This table collects calculated volume per atom and formation energy for 18 crystals of two elements. The calculations were carried out in Quantum ESPRESSO 7.5 with PBE.

<table>
<tr><th>crystal</th><th>volume per atom (Å³)</th><th>formation energy (eV/atom)</th></tr>
<tr><td>Hf3O8 (Cmmm)</td><td>13.975</td><td>−2.3664</td></tr>
<tr><td>MoN (P6_3/mmc)</td><td>10.070</td><td>−0.4219</td></tr>
<tr><td>Co2Si (P6_3/mmc)</td><td>10.647</td><td>−0.3743</td></tr>
<tr><td>ZrRe2 (P6_3/mmc)</td><td>17.552</td><td>−0.3661</td></tr>
<tr><td>Nb5Sb4 (I4/m)</td><td>21.536</td><td>−0.3029</td></tr>
<tr><td>Ni2Ge (P6_3/mmc)</td><td>11.928</td><td>−0.2631</td></tr>
<tr><td>W2B (I4/mcm)</td><td>12.418</td><td>−0.2586</td></tr>
<tr><td>PdSe (NiAs type)</td><td>18.774</td><td>−0.2548</td></tr>
<tr><td>Ti3Ga (P4/mmm)</td><td>16.624</td><td>−0.2239</td></tr>
<tr><td>CaHg5 (F-43m)</td><td>26.904</td><td>−0.1612</td></tr>
<tr><td>PdGe (P6_3/mmc)</td><td>20.733</td><td>−0.1117</td></tr>
<tr><td>IrMo3 (Pm-3n)</td><td>15.531</td><td>−0.0992</td></tr>
<tr><td>HgTe (P3_121)</td><td>33.798</td><td>−0.0957</td></tr>
<tr><td>NiCu5 (C2/m)</td><td>11.681</td><td>0.0066</td></tr>
<tr><td>Ti7Nb2 (P-6m2)</td><td>17.460</td><td>0.0386</td></tr>
<tr><td>SiSn (R3m)</td><td>27.821</td><td>0.1748</td></tr>
<tr><td>SiC3 (P6_3mc)</td><td>8.185</td><td>0.4300</td></tr>
<tr><td>InN (NiAs type)</td><td>13.473</td><td>0.4829</td></tr>
</table>

Looking at the formation energy, the two ends of the range are InN at 0.4829 eV/atom and Hf3O8 at −2.3664 eV/atom. Knowing the formation energy of a crystal in this table does not say much about its volume per atom.